Below are the band gap and effective electron mass of 11 crystals of space group Amm2. All values come from calculations with PBE in VASP 6.6.1.

| crystal | band gap (eV) | electron mass (mₑ) |
|---|---|---|
| NaLiCl2O8 | 5.36 | 0.708 |
| KZr2AlO6 | 3.26 | 0.642 |
| Ta2NbSbO10 | 2.75 | 1.377 |
| ZrHfPb2O6 | 2.69 | 0.350 |
| ScNbSn2O6 | 2.36 | 0.421 |
| Cd2SeSO8 | 2.08 | 0.405 |
| KScSn2O6 | 0.93 | 0.218 |
| NaLaHf2S6 | 0.89 | 0.392 |
| Ca8Bi3SbO2 | 0.87 | 0.218 |
| Na2LiS3 | 0.64 | 0.351 |
| Al4SbP3 | 0.43 | 0.305 |

With an effective electron mass of 0.350 mₑ for ZrHfPb2O6 and 0.351 mₑ for Na2LiS3, the two are almost alike in this respect, while their band gaps of 2.69 eV and 0.64 eV differ clearly. Crystals with a larger effective electron mass mostly have a larger band gap as well. With an effective electron mass of 0.351 mₑ, Na2LiS3 exceeds KScSn2O6 (0.218 mₑ) in this respect, yet the band gap of Na2LiS3, 0.64 eV, is smaller than that of KScSn2O6, 0.93 eV. Whether every one of these crystals can actually be made is not something these calculations can show. Some of them exist only on paper.